Computed ionisation energy and mean nearest-neighbour distance of films with (11-20) faces

The table lists the ionisation energy and mean nearest-neighbour distance of 15 films with (11-20) faces, calculated with PBE+D4 in CP2K.

| crystal | crystal structure | film | ionisation energy (eV) | mean nearest-neighbour distance (Å) |
|---|---|---|---|---|
| CaCdF4(11-20) | R-3m | 7.6 Å | 7.03 | 2.31 |
| AlGaInAs3(11-20) | P3m1 | 8.2 Å | 5.06 | 2.49 |
| Li2In2SeS3(11-20) | – | 8 Å, Se at the surface | 6.28 | 2.48 |
| Li4SeS(11-20) | R-3m | 4.2 Å | 5.21 | 2.40 |
| GaInSbN(11-20) | P3m1 | 3.9 Å | 4.91 | 2.11 |
| KBrO3(11-20) | R3m | 14.8 Å | 6.40 | 1.93 |
| MgO(11-20) | P6_3/mmc | 5.2 Å | 5.14 | 2.00 |
| Li2In2S3O(11-20) | – | 8 Å, O at the surface | 5.79 | 2.21 |
| BP(11-20) | wurtzite | 14.4 Å | 5.32 | 1.92 |
| B2SbAs(11-20) | R3m | 7.0 Å | 4.87 | 2.09 |
| LiInS2(11-20) | – | 8 Å, S at the surface | 6.49 | 2.45 |
| CdSe(11-20) | wurtzite | 10.8 Å | 5.81 | 2.63 |
| ZnCdTe2(11-20) | P3m1 | 4.5 Å | 5.60 | 2.65 |
| Cd2HgSeS2(11-20) | P3m1 | 4.2 Å | 5.72 | 2.51 |
| Li2In2TeS3(11-20) | – | 8 Å, Te at the surface | 5.79 | 2.49 |

Among these crystals, the mean nearest-neighbour distance was largest for ZnCdTe2(11-20), with 2.65 Å, and smallest for BP(11-20), with 1.92 Å. The mean nearest-neighbour distance and the ionisation energy did not follow each other in any evident way.